### Crystals of space group Pm that contain sulfur, calculated band gaps

Calculated values of band gaps for 15 crystals of space group Pm that contain sulfur follow. Method: PBE. Program: Quantum ESPRESSO 7.5. The crystal structures were relaxed beforehand with PBEsol. The formula, not the calculation, gives the mean atomic mass.

```json
[
  {"crystal": "K2Y2SO3", "mean atomic mass (u)": 42.0, "band gap (eV)": 2.820},
  {"crystal": "Mg4Se3S", "mean atomic mass (u)": 45.8, "band gap (eV)": 2.811},
  {"crystal": "Mg3Zn5Se4S4", "mean atomic mass (u)": 52.7, "band gap (eV)": 1.910},
  {"crystal": "Zn4SeS3", "mean atomic mass (u)": 54.6, "band gap (eV)": 1.875},
  {"crystal": "Zn3CdS4", "mean atomic mass (u)": 54.6, "band gap (eV)": 1.815},
  {"crystal": "Al4SeS3", "mean atomic mass (u)": 35.4, "band gap (eV)": 1.788},
  {"crystal": "Ga4SeS3", "mean atomic mass (u)": 56.8, "band gap (eV)": 1.736},
  {"crystal": "CdZnS2", "mean atomic mass (u)": 60.5, "band gap (eV)": 1.403},
  {"crystal": "Y2Tl2S3O", "mean atomic mass (u)": 87.3, "band gap (eV)": 1.334},
  {"crystal": "Cd4SeS3", "mean atomic mass (u)": 78.1, "band gap (eV)": 0.947},
  {"crystal": "In4SeS3", "mean atomic mass (u)": 79.3, "band gap (eV)": 0.735},
  {"crystal": "Cd3HgSeS3", "mean atomic mass (u)": 89.1, "band gap (eV)": 0.435},
  {"crystal": "Cd4TeSeS2", "mean atomic mass (u)": 90.0, "band gap (eV)": 0.309},
  {"crystal": "ScRh6C2S2", "mean atomic mass (u)": 68.2, "band gap (eV)": 0.000},
  {"crystal": "Fe3CoSe2S2", "mean atomic mass (u)": 56.1, "band gap (eV)": 0.000}
]
```

Down the group, the band gap decreases step by step: Al4SeS3 1.788 eV, Ga4SeS3 1.736 eV, In4SeS3 0.735 eV. Where the mean atomic mass is higher, the band gap is mostly smaller.

Y2Tl2S3O is an exception: its mean atomic mass is higher than that of Fe3CoSe2S2 (87.3 u against 56.1 u), yet its band gap is larger (1.334 eV against 0.000 eV). Likewise, the mean atomic mass of Mg3Zn5Se4S4 is higher than that of Al4SeS3 (52.7 u against 35.4 u), while its band gap is larger (1.910 eV against 1.788 eV). Similar mean atomic mass does not imply similar band gap: Ga4SeS3 and Fe3CoSe2S2 have 56.8 u and 56.1 u but 1.736 eV and 0.000 eV.